### Maximum atomic spin moment, formation energy and volume per atom for a set of crystals that contain oxygen

Below are maximum atomic spin moment, formation energy and volume per atom for 6 crystals that contain oxygen. These are calculated values, obtained with PBE+U in VASP 6.6.1. The mean atomic mass needs no calculation. It is fixed by the formula.

| crystal | max. spin moment of an atom (μB) | formation energy (eV/atom) | volume per atom (Å³) | mean atomic mass (u) |
|---|---|---|---|---|
| Cr2Re2O9 (Fdd2) | 2.92 | −1.948 | 12.4 | 47.7 |
| GaInCo2O5 (P6_3/mmc) | 2.71 | −1.766 | 12.2 | 42.5 |
| BaSr3V4O12 (P4/mmm) | 1.22 | −2.884 | 12.2 | 39.8 |
| Ti2Mn2Sb2O11 (C2/m) | 3.04 | −2.333 | 12.1 | 36.8 |
| LiMnCuO2 (Pnma) | 4.22 | −1.299 | 11.3 | 31.5 |
| MgCrFeO4 (C2/c) | 4.30 | −2.374 | 11.0 | 28.0 |

Crystals with a larger maximum atomic spin moment mostly have a smaller volume per atom. The tendency does not hold for Cr2Re2O9 and BaSr3V4O12. Here Cr2Re2O9 has the larger maximum atomic spin moment, 2.92 μB against 1.22 μB, but a larger volume per atom, 12.4 Å³ against 12.2 Å³. For MgCrFeO4 the maximum atomic spin moment is 4.30 μB, the largest value here. For BaSr3V4O12 it is 1.22 μB, the smallest value.